Each row of the table is one of 7 crystals that contain sulfur. The columns give the band gap and effective electron mass from r2SCAN calculations. VASP 6.6.1 was used for all of them. The crystal structures were relaxed beforehand with PBEsol.

```
crystal     structure  band gap (eV)  electron mass (mₑ)
AlAuTeS    I2_12_12_1           0.70                0.13
TaNbAl2S8          C2           1.85                0.80
Cd5TeS4         I-4m2           0.96                0.13
K6ZnS4         P6_3mc           2.46                0.41
Na2SO4           Fddd           5.83                0.52
MgHg2S3         I-4m2           0.90                0.12
Al8C4S3O          R3m           0.73                0.36
```

Of all crystals in the table, TaNbAl2S8 has the largest effective electron mass, at 0.80 mₑ. The smallest effective electron mass belongs to MgHg2S3, at 0.12 mₑ. The effective electron mass and the band gap tend to go together. A larger effective electron mass mostly comes with a larger band gap. Compare AlAuTeS with MgHg2S3. The effective electron mass of AlAuTeS is larger, 0.13 mₑ against 0.12 mₑ. But the band gap of AlAuTeS is smaller, 0.70 eV against 0.90 eV.